### Computed density of states near the Fermi level and Fermi velocity of crystals that contain copper

The table below lists the density of states near the Fermi level and Fermi velocity of 11 crystals that contain copper, calculated with rSCAN in GPAW. These values were computed on structures that had already been relaxed with PBEsol. The mean atomic mass is given by the formula alone, so it is not a calculated result.

| crystal | DOS within 0.2 eV of the Fermi level (states/eV per atom) | mean atomic mass (u) | mean Fermi velocity (×10⁵ m/s) |
|---|---|---|---|
| LaCdCuAu (F-43m) | 0.856 | 127.96 | 4.7 |
| InCuTe2 (R-3m) | 0.586 | 108.39 | 6.3 |
| LaCdCuPd (F-43m) | 0.511 | 105.32 | 5.7 |
| CoCu2 (fluorite) | 0.418 | 62.01 | 6.6 |
| CuBiSe2 (R3m) | 0.401 | 107.62 | 4.2 |
| AlCuTe2 (R-3m) | 0.398 | 86.43 | 5.7 |
| Al3Cu (P-3m1) | 0.308 | 36.12 | 10.6 |
| Cu2PF (R-3m) | 0.299 | 44.27 | 6.0 |
| CoCuAgSn (F-43m) | 0.298 | 87.26 | 7.6 |
| AlCu (R-3m) | 0.293 | 45.26 | 9.8 |
| Ga2Cu (antifluorite) | 0.292 | 67.66 | 13.0 |

- As a rule, a higher density of states near the Fermi level goes with a lower Fermi velocity in this table, with some exceptions.
- Compare InCuTe2 and CuBiSe2: the density of states near the Fermi level is higher for InCuTe2 (0.586 states/eV per atom, against 0.401 states/eV per atom), but the Fermi velocity is higher (6.3 ×10⁵ m/s, against 4.2 ×10⁵ m/s).
- The density of states near the Fermi level ranges from 0.292 states/eV per atom for Ga2Cu to 0.856 states/eV per atom for LaCdCuAu.